**Computed band gap and lattice parameter a for crystals of space group P-43m that contain arsenic**

The table lists band gap and lattice parameter a for 9 crystals of space group P-43m that contain arsenic, all computed with PBE in Quantum ESPRESSO 7.5. The band gaps here are from PBE, which typically gives values smaller than measured.

| crystal | band gap (eV) | a (Å) |
|---|---|---|
| B4SbAs3 | 1.036 | 4.9378 |
| B4Sb3As | 0.832 | 5.1638 |
| Al4Sb3As | 0.732 | 6.1009 |
| Ga3AlAs4 | 0.528 | 5.7435 |
| GaB3As4 | 0.474 | 5.0633 |
| Li4ZnCd3As4 | 0.000 | 6.2505 |
| In4AsN3 | 0.000 | 5.3257 |
| Ga4Sb3As | 0.000 | 6.1021 |
| In4Sb3As | 0.000 | 6.5192 |

The lattice parameter a ranges from 4.9378 Å for B4SbAs3 to 6.5192 Å for In4Sb3As. Where the lattice parameter a is larger, the band gap is mostly smaller. Al4Sb3As and GaB3As4 go against this: Al4Sb3As has the larger lattice parameter a (6.1009 Å vs 5.0633 Å), yet its band gap is larger (0.732 eV vs 0.474 eV). Averaged over the 3 crystals that contain boron, the lattice parameter a is 5.0550 Å, against 6.0070 Å for the rest. The lattice parameter a of Al4Sb3As and Ga4Sb3As is nearly the same, 6.1009 Å vs 6.1021 Å, while the band gap is 0.732 eV vs 0.000 eV.